Calculated ionisation energy, band gap and electron affinity of films that contain zinc

17 films that contain zinc listed. Their ionisation energy, band gap and electron affinity were calculated with LDA, run in GPAW 26.7.0. Structures were relaxed beforehand with a different method, r2SCAN.

| crystal | crystal structure | film | ionisation energy (eV) | band gap (eV) | electron affinity (eV) |
|---|---|---|---|---|---|
| Zn2AgBO4(100) | I-42m | 4.7 Å | 6.61 | 1.09 | 5.5 |
| Zn2BeS3(11-20) | P3m1 | 5.5 Å | 6.42 | 2.35 | 4.1 |
| MgZn2CdS4(010) | Cm | 9.8 Å | 6.41 | 2.25 | 4.2 |
| CdZnS2(11-20) | P3m1 | 7.9 Å | 6.33 | 1.96 | 4.4 |
| ZnO(110) | zinc blende | 11.3 Å | 6.27 | 1.06 | 5.2 |
| ZnS(110) | zinc blende | 5.7 Å | 6.21 | 2.30 | 3.9 |
| ZnHgSeS(11-20) | R3m | 8.1 Å | 5.90 | 1.14 | 4.8 |
| ZnSe(10-10) | wurtzite | 10.5 Å | 5.88 | 1.56 | 4.3 |
| ZnCdTe2(11-20) | P3m1 | 4.4 Å | 5.84 | 2.33 | 3.5 |
| Zn2TeSe(11-20) | P3m1 | 8.4 Å | 5.75 | 1.85 | 3.9 |
| MgZnTe2(11-20) | R3m | 6.6 Å | 5.68 | 1.96 | 3.7 |
| MgZn2Te3(11-20) | P3m1 | 8.7 Å | 5.61 | 1.87 | 3.7 |
| Zn3TeSeS(100) | Imm2 | 8.1 Å | 5.55 | 1.47 | 4.1 |
| CaZn2P2(10-11) | P-3m1 | 6.1 Å | 5.04 | 0.87 | 4.2 |
| ZnSn2O3(100) | C2/m | 13.3 Å | 4.89 | 1.64 | 3.2 |
| Mg5ZnO6(010) | Cmmm | 6.3 Å | 4.76 | 2.32 | 2.4 |
| MgZnO2(10-10) | R-3m | 5.2 Å | 4.29 | 0.60 | 3.7 |

Most crystals here follow one pattern. The larger the electron affinity, the higher the ionisation energy. A few break it. ZnHgSeS(11-20) is an exception with respect to Zn2BeS3(11-20). Its electron affinity is larger (4.8 eV against 4.1 eV), but its ionisation energy is lower (5.90 eV against 6.42 eV).